Ran 8 point defects in crystals that contain silicon in the unnamed plane-wave code with r2SCAN+D4. The table lists the resulting gap between filled and empty levels, distance to the site's neighbours and change in volume per atom.

```json
[
  {"crystal": "Mg2Si", "crystal structure": "antifluorite", "defect": "Ag-doped, cell of 48 atoms", "gap between filled and empty levels (eV)": 0.000, "mean distance to neighbours (Å)": 2.76, "change in volume (%)": -0.416},
  {"crystal": "ZnCdSi2P4", "crystal structure": "I-4", "defect": "Ga-doped, cell of 40 atoms", "gap between filled and empty levels (eV)": 0.000, "mean distance to neighbours (Å)": 2.39, "change in volume (%)": -0.026},
  {"crystal": "SiSe2", "crystal structure": "Ibam", "defect": "In-doped, cell of 48 atoms", "gap between filled and empty levels (eV)": 0.000, "mean distance to neighbours (Å)": 2.58, "change in volume (%)": 0.749},
  {"crystal": "Mg2Si2AsP3", "crystal structure": "C2", "defect": "16.7% S", "gap between filled and empty levels (eV)": 0.000, "mean distance to neighbours (Å)": 2.49, "change in volume (%)": 1.378},
  {"crystal": "ZnCu2SiSe4", "crystal structure": "Pmn2_1", "defect": "25% Cd", "gap between filled and empty levels (eV)": 0.937, "mean distance to neighbours (Å)": 2.63, "change in volume (%)": 1.530},
  {"crystal": "ZnAg2SiS4", "crystal structure": "Pc", "defect": "Cd-doped, cell of 32 atoms", "gap between filled and empty levels (eV)": 2.178, "mean distance to neighbours (Å)": 2.51, "change in volume (%)": 1.695},
  {"crystal": "Ca3SiO", "crystal structure": "Imma", "defect": "S-doped, cell of 30 atoms", "gap between filled and empty levels (eV)": 0.534, "mean distance to neighbours (Å)": 2.59, "change in volume (%)": 5.788},
  {"crystal": "Ca2SiO4", "crystal structure": "I4/mmm", "defect": "5% Se", "gap between filled and empty levels (eV)": 4.566, "mean distance to neighbours (Å)": 2.30, "change in volume (%)": 8.455}
]
```

Most crystals here follow one pattern. The larger the gap between filled and empty levels, the larger the change in volume per atom. A few break it. Not all pairs follow. For ZnCu2SiSe4 with 25% Cd, gap between filled and empty levels is 0.937 eV and change in volume per atom is 1.530 %. For S-doped Ca3SiO, gap between filled and empty levels is 0.534 eV and change in volume per atom is 5.788 %. So the larger gap between filled and empty levels comes with the smaller change in volume per atom here.